**The mean nearest-neighbour distance, density, Young's modulus and bulk modulus of crystals that contain silver**

The table below lists the calculated mean nearest-neighbour distance, density, Young's modulus and bulk modulus of 17 crystals that contain silver. All values were obtained with SevenNet-0 in SevenNet.

```
crystal               mean nearest-neighbour distance (Å)  density (g/cm³)  Young's modulus (GPa)  bulk modulus (GPa)
Sc2Ta2AgAu (Cm)                                      2.93           10.619                     82                 117
In2CuAg4Pd (Pmm2)                                    2.85            9.735                     46                  96
YAgF4 (R-3m)                                         2.31            4.868                     56                  65
ScAgF4 (R-3m)                                        2.18            4.623                     37                  73
InCuAgRh (Pmmm)                                      2.78            9.957                     83                 125
InAg3O2 (R-3m)                                       2.13            7.047                     13                  55
In4Ni3Cu2Ag2Pd5 (Cm)                                 2.72            9.967                     70                 129
CoAg2GeSe4 (Pmn2_1)                                  2.42            5.578                     31                  40
Li2MgAg (Pmmm)                                       2.80            3.340                     27                  30
CuAgPdSn (Pm)                                        2.76            9.832                     49                 105
Cu3Ag3Sn2 (Amm2)                                     2.75            9.184                     38                  91
LiAgCl2 (Pmn2_1)                                     2.45            3.153                     16                  25
Ag2Au2SeO (Amm2)                                     2.26            9.048                     27                  46
InNiCuAg (Pmmm)                                      2.72            9.377                     75                 117
Mg2GaAgS4 (I-42m)                                    2.39            3.242                     49                  54
Sc3CdAg2Sn3 (Amm2)                                   2.87            6.760                     39                  74
GaInAg2Se4 (P222_1)                                  2.56            5.420                     32                  44
```

A higher density usually goes along with a higher bulk modulus, although the pattern is not strict. One departure from the rule concerns Ag2Au2SeO and ScAgF4. Although Ag2Au2SeO has the higher density (9.048 g/cm³, compared with 4.623 g/cm³), its bulk modulus of 46 GPa is lower than the 73 GPa of ScAgF4. It should be kept in mind that such calculations say nothing about whether every one of these crystals can be synthesised. Some are known only as theoretical structures.